**Density, volume per atom and lattice parameter c of crystals with the rutile structure**

UPET calculations with PET-MAD-S 1.6+D3(BJ) gave the density, volume per atom and lattice parameter c of the 14 crystals with the rutile structure set out in the table. Unlike the other columns, the mean atomic mass is not a computed quantity but follows from the formula.

```
crystal,density (g/cm³),volume per atom (Å³),mean atomic mass (u),c (Å)
CaF2,2.7,15.77,26.0,3.5671
HfO2,9.4,12.45,70.2,3.2257
SnO2,7.0,12.00,50.2,3.2015
MgCl2,2.5,21.45,31.7,3.6960
GeO2,6.3,9.24,34.9,2.8663
TiO2,4.3,10.31,26.6,2.9467
SrF2,3.6,19.32,41.9,3.8677
MgH2,1.5,9.79,8.8,2.9945
RuSn2,8.0,23.32,112.8,3.2210
MgBr2,3.9,26.14,61.4,3.9303
SiO2,4.3,7.73,20.0,2.6622
CS2,1.6,26.59,25.4,5.5787
MgF2,3.2,10.69,20.8,3.0298
HgF2,7.9,16.62,79.5,4.2073
```

The lattice parameter c is largest for CS2 (5.5787 Å) and smallest for SiO2 (2.6622 Å). Taken across the table, the crystals with the larger lattice parameter c mostly show the larger volume per atom too. Compare HgF2 and RuSn2. Although HgF2 has the larger lattice parameter c (4.2073 Å, with 3.2210 Å for RuSn2), its volume per atom is smaller, at 16.62 Å³ against 23.32 Å³.